Table: work function and density of states near the Fermi level of films with (110) faces

The following 7 films with (110) faces were calculated with r2SCAN in VASP. The table gives their work function and density of states near the Fermi level. The crystal structures were relaxed with PBEsol before these calculations.

```
crystal	crystal structure	film	work function (eV)	DOS within 0.2 eV of the Fermi level (states/eV per atom)
TiNbCN(110)	P4/mmm	6.5 Å	3.26	0.37
NiGe(110)	Pnma	4.3 Å	4.90	0.70
FeCoSi4(110)	–	8 Å, Co at the surface	4.89	0.73
ScS(110)	rock salt	3.6 Å	2.99	0.92
ZnGaNi2(110)	P4/mmm	6.1 Å	4.87	0.50
YAl(110)	CsCl type	12.6 Å	3.51	0.46
Al2CoRu(110)	P4/mmm	8.2 Å	4.79	0.76
```

The data give no clear connection between density of states near the Fermi level and work function. At 0.92 states/eV per atom, the density of states near the Fermi level of ScS(110) is the highest in the set. The density of states near the Fermi level of TiNbCN(110), 0.37 states/eV per atom, is the lowest.